We compute the density of states near the Fermi level and work function of 18 films that contain zirconium with PBEsol, using SIESTA 5.4.2, and collect the results in the table below. The crystal structures come from a prior relaxation with PBE.

| crystal | crystal structure | film | DOS within 0.2 eV of the Fermi level (states/eV per atom) | work function (eV) |
|---|---|---|---|---|
| ZrTiN(100) | Pmn2_1 | 4.8 Å | 1.02 | 2.9 |
| ZrSi(100) | Pnma | 3.5 Å | 0.80 | 2.6 |
| ZrTiSi4(010) | Amm2 | 5.4 Å | 0.80 | 4.2 |
| Zr2AlN(10-10) | P6_3/mmc | 5.6 Å | 0.74 | 3.6 |
| ZrTiSi2(010) | Pmc2_1 | 15.5 Å | 0.64 | 3.5 |
| ZrSi2(110) | Fddd | 6.6 Å | 0.58 | 3.6 |
| Zr2TiNbN4(010) | C2/m | 4.7 Å | 0.56 | 2.9 |
| ZrTiNbN3(010) | Imm2 | 4.4 Å | 0.47 | 2.4 |
| Zr2NbN3(10-10) | P-3m1 | 11.1 Å | 0.46 | 3.3 |
| ZrTiN2(110) | P4/mmm | 6.7 Å | 0.42 | 2.5 |
| ZrTi2N3(010) | Immm | 6.6 Å | 0.41 | 2.6 |
| ZrHfCN(11-20) | R3m | 4.9 Å | 0.38 | 3.0 |
| ZrN(10-10) | – | 8 Å, Zr at the surface | 0.37 | 2.7 |
| ZrHf5N6(100) | C2/m | 14.5 Å | 0.36 | 3.1 |
| ZrHf2MoC4(010) | C2/m | 8.1 Å | 0.34 | 3.3 |
| Zr2TaN3(10-10) | – | 8 Å, Ta at the surface | 0.33 | 3.5 |
| ZrHf2CN2(10-10) | P-3m1 | 11.3 Å | 0.28 | 3.4 |
| Zr3CN2(001) | I4/mmm | 20.9 Å | 0.26 | 2.3 |

Of all entries, ZrTiN(100) shows the highest density of states near the Fermi level, at 1.02 states/eV per atom, while Zr3CN2(001) shows the lowest density of states near the Fermi level, at 0.26 states/eV per atom. No systematic connection between density of states near the Fermi level and work function appears in these data. The 4 crystals that contain carbon have a mean density of states near the Fermi level of 0.32 states/eV per atom, and the remaining ones a mean density of states near the Fermi level of 0.57 states/eV per atom.